### Table of defect formation energy and maximum shift of a host atom for point defects in crystals that contain sodium

This table covers 11 point defects in crystals that contain sodium. Its columns give the defect formation energy and maximum shift of a host atom. The numbers come from r2SCAN calculations run in VASP.

```
crystal       crystal structure                                                defect  defect formation energy (eV)  max. shift of a host atom (Å)
Na3Bi                     Fm-3m  Na vacancy (next to 4 Bi and 4 Na), cell of 31 atoms                         0.056                           1.02
Na2H                  CdI2 type                          Na vacancy, cell of 26 atoms                         0.068                           0.21
Na3CaYSe4                 P-43m                   Ca-on-Na antisite, cell of 36 atoms                         0.330                           0.15
Na4Ag4Te2SeS               I4mm                   Se-on-Ag antisite, cell of 24 atoms                         1.232                           0.62
NaAgSe                   P4/nmm                   Ag-on-Na antisite, cell of 24 atoms                         1.728                           0.12
NaCdP                    P6_3mc                          Na vacancy, cell of 23 atoms                         2.044                           0.15
NaGaSe2                  I4/mcm                   Na-on-Ga antisite, cell of 32 atoms                         2.204                           0.32
NaAlI4                     Pnma             I vacancy (site 1 of 3), cell of 23 atoms                         2.845                           0.21
NaSi2N3                  Cmc2_1                          Na vacancy, cell of 35 atoms                         3.275                           0.16
Na6AsPS8                    P-4            Na vacancy (site 3 of 4), cell of 31 atoms                         3.309                           0.32
NaMgBO3                    C2/c             O vacancy (5-fold site), cell of 35 atoms                         6.806                           0.18
```

Sorting the crystals by defect formation energy does not sort them by maximum shift of a host atom. No clear link between the two appears here. The defect energies are for atoms exchanged with the pure elements. All of the defects are neutral.